### Crystals that contain oxygen compared by Debye temperature and Young's modulus

The following values of the Debye temperature and Young's modulus refer to 18 crystals that contain oxygen and were obtained from PET-OMat-S calculations performed with UPET 0.3.1.

```json
[
  {"crystal": "Ba2Ca3As2O2", "structure": "I4/mmm", "elastic Debye temperature (K)": 282.9, "Young's modulus (GPa)": 66.06},
  {"crystal": "CaZn2CdO4", "structure": "Amm2", "elastic Debye temperature (K)": 285.4, "Young's modulus (GPa)": 58.03},
  {"crystal": "TiFeBi2O6", "structure": "R-3", "elastic Debye temperature (K)": 326.5, "Young's modulus (GPa)": 110.12},
  {"crystal": "LaO", "structure": "rock salt", "elastic Debye temperature (K)": 331.8, "Young's modulus (GPa)": 130.29},
  {"crystal": "Li2PtP2O7", "structure": "Imma", "elastic Debye temperature (K)": 355.8, "Young's modulus (GPa)": 63.17},
  {"crystal": "Co2PbAs2H2O10", "structure": "C2/m", "elastic Debye temperature (K)": 384.8, "Young's modulus (GPa)": 95.68},
  {"crystal": "Mg2CdCoO4", "structure": "Pm", "elastic Debye temperature (K)": 395.0, "Young's modulus (GPa)": 93.70},
  {"crystal": "Mg2WGeO6", "structure": "R3", "elastic Debye temperature (K)": 440.3, "Young's modulus (GPa)": 135.69},
  {"crystal": "Co2WMoO8", "structure": "P2", "elastic Debye temperature (K)": 446.8, "Young's modulus (GPa)": 153.72},
  {"crystal": "LuYV2O8", "structure": "I-4", "elastic Debye temperature (K)": 459.9, "Young's modulus (GPa)": 150.88},
  {"crystal": "ZrHf2MoO8", "structure": "Pmm2", "elastic Debye temperature (K)": 483.5, "Young's modulus (GPa)": 227.53},
  {"crystal": "Ba2HfTiO6", "structure": "P4mm", "elastic Debye temperature (K)": 488.2, "Young's modulus (GPa)": 221.24},
  {"crystal": "SrCo3O4", "structure": "Pm-3m", "elastic Debye temperature (K)": 488.8, "Young's modulus (GPa)": 165.80},
  {"crystal": "CoSnO3", "structure": "R3c", "elastic Debye temperature (K)": 493.3, "Young's modulus (GPa)": 189.95},
  {"crystal": "NiAs2O6", "structure": "P-31m", "elastic Debye temperature (K)": 572.1, "Young's modulus (GPa)": 196.40},
  {"crystal": "Ni3SeO6", "structure": "R3", "elastic Debye temperature (K)": 577.6, "Young's modulus (GPa)": 209.52},
  {"crystal": "NbVO4", "structure": "I4_1md", "elastic Debye temperature (K)": 580.6, "Young's modulus (GPa)": 203.70},
  {"crystal": "CrW2O9", "structure": "P4/mmm", "elastic Debye temperature (K)": 597.9, "Young's modulus (GPa)": 259.63}
]
```

Taken as a whole, the data suggest that a higher Debye temperature is usually accompanied by a higher Young's modulus. An exception is NiAs2O6 compared with ZrHf2MoO8: its Debye temperature is higher, 572.1 K against 483.5 K, yet its Young's modulus, 196.40 GPa, is lower than the 227.53 GPa of ZrHf2MoO8. Of all entries, the Young's modulus is highest for CrW2O9 and lowest for CaZn2CdO4, the values being 259.63 GPa and 58.03 GPa respectively.